The table lists substitution energy, distance to the site's neighbours and change in volume per atom for 12 phosphorus-doped crystals, calculated with PET-OMat-S in UPET.

```
crystal   crystal structure                                                               defect  substitution energy (eV)  mean distance to neighbours (Å)  change in volume (%)
NbSi2C3                P3m1                                            P-doped, cell of 24 atoms                      0.06                            2.263                 4.176
Hf2Si3C5               P3m1                                            P-doped, cell of 30 atoms                     -0.51                            2.265                 3.352
Co2B                 I4/mcm                                            P-doped, cell of 24 atoms                      0.02                            2.213                 2.989
Al6C3N2                R-3m                                            P-doped, cell of 44 atoms                      0.75                            2.209                 2.953
Nb2AlC                 R-3m                                            P-doped, cell of 28 atoms                      1.21                            2.355                 2.874
TaWSi2C4               P3m1                                            P-doped, cell of 32 atoms                     -0.29                            2.294                 2.873
NbMoCN               P6_3mc                                            P-doped, cell of 32 atoms                      0.79                            2.349                 2.541
Si5Ge7                 P3m1                                            P-doped, cell of 36 atoms                      0.19                            2.418                -0.091
SiGe2                  Cmcm                                            P-doped, cell of 24 atoms                      0.15                            2.427                -0.113
Cd4TeSe3               P3m1  P-doped, +2.4% biaxial strain in the (0001) plane, cell of 32 atoms                      1.60                            2.548                -0.309
Sn2SeS3                Ima2                                            P-doped, cell of 24 atoms                      1.61                            2.606                -0.351
Si3SnC4               P-43m                                            P-doped, cell of 32 atoms                     -2.16                            1.839                -3.573
```

As a rule, though not without exceptions, the distance to the site's neighbours is larger for crystals whose substitution energy is higher. The tendency does not hold for P-doped Al6C3N2 and P-doped TaWSi2C4. Although the substitution energy of P-doped Al6C3N2 is higher (0.75 eV compared with -0.29 eV), its distance to the site's neighbours of 2.209 Å is smaller than the 2.294 Å of P-doped TaWSi2C4. Separating the table into crystals that contain silicon and those that do not gives mean substitution energies of -0.43 eV for the 6 in the first group and 1.00 eV for the rest. All defects considered here are neutral. Their energies refer to atoms exchanged with the pure elements.